We calculated the bulk modulus, Young's modulus, lattice parameter c and mean nearest-neighbour distance of 9 crystals of space group P31m that contain antimony with PBE in the unnamed plane-wave code. The results are collected in the table below.

| crystal | bulk modulus (GPa) | Young's modulus (GPa) | c (Å) | mean nearest-neighbour distance (Å) |
|---|---|---|---|---|
| Al6Sb3AsP2 | 59.5 | 85.5 | 6.864 | 2.4856 |
| Al6Sb3As2P | 57.8 | 83.4 | 6.905 | 2.5020 |
| Al3In3SbAs2P3 | 58.5 | 79.6 | 6.907 | 2.5273 |
| Al3In3SbAs3P2 | 58.2 | 79.0 | 6.916 | 2.5191 |
| Al3In3Sb2As3P | 53.4 | 72.7 | 7.041 | 2.5398 |
| Al3In3Sb2AsP3 | 54.5 | 72.3 | 7.019 | 2.5549 |
| Al5GaSb6 | 48.6 | 71.5 | 7.224 | 2.6904 |
| In6SbAs2P3 | 50.4 | 65.2 | 7.135 | 2.6275 |
| In6Sb2AsP3 | 47.5 | 61.2 | 7.231 | 2.6448 |

The largest lattice parameter c in the table belongs to In6Sb2AsP3 (7.231 Å), and the smallest to Al6Sb3AsP2 (6.864 Å). The table shows a tendency for the Young's modulus to decrease as the lattice parameter c increases. Some crystals do not fit this tendency. Compare Al3In3Sb2As3P and Al3In3Sb2AsP3. Al3In3Sb2As3P has the larger lattice parameter c, 7.041 Å against 7.019 Å. Its Young's modulus, however, is higher: 72.7 GPa against 72.3 GPa.

Whether each of these crystals can be made is not something this kind of calculation can tell. Some of them exist only on paper.